Calculated formation energy, volume per atom and density of crystals of space group R3m

The table below lists the formation energy, volume per atom and density of 16 crystals of space group R3m. I calculate all values with PET-OMat-S in UPET.

\begin{tabular}{lrrr}
\hline
crystal & formation energy (eV/atom) & volume per atom (Å³) & density (g/cm³) \\
\hline
Si3GePbC5 & 0.362 & 12.289 & 5.731 \\
SiC4 & 0.348 & 7.601 & 3.326 \\
DyLuZn17 & -0.223 & 15.973 & 7.928 \\
ScAlN2 & -1.441 & 12.655 & 3.279 \\
Hf3Ti2CN4 & -1.630 & 11.065 & 10.494 \\
VMo2Si2N5 & -0.449 & 9.025 & 6.790 \\
Ge3Sn3C2 & 0.457 & 20.456 & 6.068 \\
AgSnTeSe & -0.224 & 25.915 & 6.939 \\
Si7SnC8 & -0.058 & 11.170 & 3.822 \\
ZnCdTeSe & -0.560 & 29.704 & 5.372 \\
AlCo8W3 & -0.032 & 11.928 & 12.181 \\
CoPdRu2Si8 & -0.319 & 14.839 & 5.522 \\
NiSe & -0.273 & 16.094 & 7.102 \\
Ga4CdAs4S & -0.390 & 24.255 & 4.950 \\
Fe2Co3Ni2Pt & 0.029 & 11.671 & 10.688 \\
Mg2Pb2TeSe3 & -0.707 & 35.323 & 4.863 \\
\hline
\end{tabular}

AlCo8W3 has the highest density in the table, 12.181 g/cm³, and ScAlN2 the lowest, 3.279 g/cm³. The density tells you little about the formation energy here. The two show no clear link in this table. Hf3Ti2CN4 has a formation energy of −1.630 eV/atom and Fe2Co3Ni2Pt one of 0.029 eV/atom, although their density is almost the same (10.494 g/cm³ and 10.688 g/cm³).